## Change in volume per atom and distance to the site's neighbours across point defects in crystals that contain beryllium

The numbers in this table are calculated, not measured: change in volume per atom and distance to the site's neighbours for 11 point defects in crystals that contain beryllium, from PET-OMat-S runs in UPET 0.3.1.

```
crystal       crystal structure                      defect  change in volume (%)  mean distance to neighbours (Å)
BeSiN2                   Pna2_1  In-doped, cell of 32 atoms                   4.5                             2.08
Be4NiSi                   F-43m  Al-doped, cell of 24 atoms                   5.0                             2.26
Zn6Be2TeSeS6                 Pm   P-doped, cell of 32 atoms                   0.2                             2.28
BeS                 zinc blende                     3.7% Br                   0.7                             2.35
BeCd3Se2S2                 Cmm2  Cu-doped, cell of 32 atoms                   1.4                             2.39
BeCdSn2P4                   I-4  Ga-doped, cell of 32 atoms                  −1.5                             2.39
LiBeCuIr                  F-43m                      25% Ni                  −1.7                             2.39
La3BePS4                  P-43m  Ag-doped, cell of 36 atoms                   2.4                             2.42
Be4Se3S                   P-43m  Bi-doped, cell of 32 atoms                   3.6                             2.44
ZnBeSe2                   I-42d  In-doped, cell of 32 atoms                   1.9                             2.64
Be4CdAu3                     R3                      25% Zn                   8.3                             2.90
```

Sorting by change in volume per atom leaves the distance to the site's neighbours column without any clear trend.